Calculated elastic constant C12, elastic constant C33 and formation energy of crystals of space group R-3m that contain nitrogen

The following table holds calculated values of the elastic constant C12, elastic constant C33 and formation energy for 8 crystals of space group R-3m that contain nitrogen. The calculations were done with LDA in SIESTA 5.4.2.

```json
[
  {"crystal": "YAlN2", "C12 (GPa)": 140, "C33 (GPa)": 434, "formation energy (eV/atom)": -1.878},
  {"crystal": "BaZrN2", "C12 (GPa)": 83, "C33 (GPa)": 364, "formation energy (eV/atom)": -1.751},
  {"crystal": "Sc2CN", "C12 (GPa)": 145, "C33 (GPa)": 337, "formation energy (eV/atom)": -1.419},
  {"crystal": "CaCN2", "C12 (GPa)": 45, "C33 (GPa)": 229, "formation energy (eV/atom)": -1.185},
  {"crystal": "ZrPbN2", "C12 (GPa)": 88, "C33 (GPa)": 340, "formation energy (eV/atom)": -1.121},
  {"crystal": "NaN3", "C12 (GPa)": 20, "C33 (GPa)": 124, "formation energy (eV/atom)": -0.469},
  {"crystal": "CdGeN2", "C12 (GPa)": 59, "C33 (GPa)": 272, "formation energy (eV/atom)": 0.454},
  {"crystal": "In2CN", "C12 (GPa)": 108, "C33 (GPa)": 272, "formation energy (eV/atom)": 0.671}
]
```

Where the elastic constant C33 is higher, the formation energy is mostly lower. This does not hold for In2CN and NaN3. The elastic constant C33 of In2CN is higher (272 GPa against 124 GPa), but its formation energy is higher, at 0.671 eV/atom against -0.469 eV/atom. The formation energy ranges from -1.878 eV/atom for YAlN2 to 0.671 eV/atom for In2CN.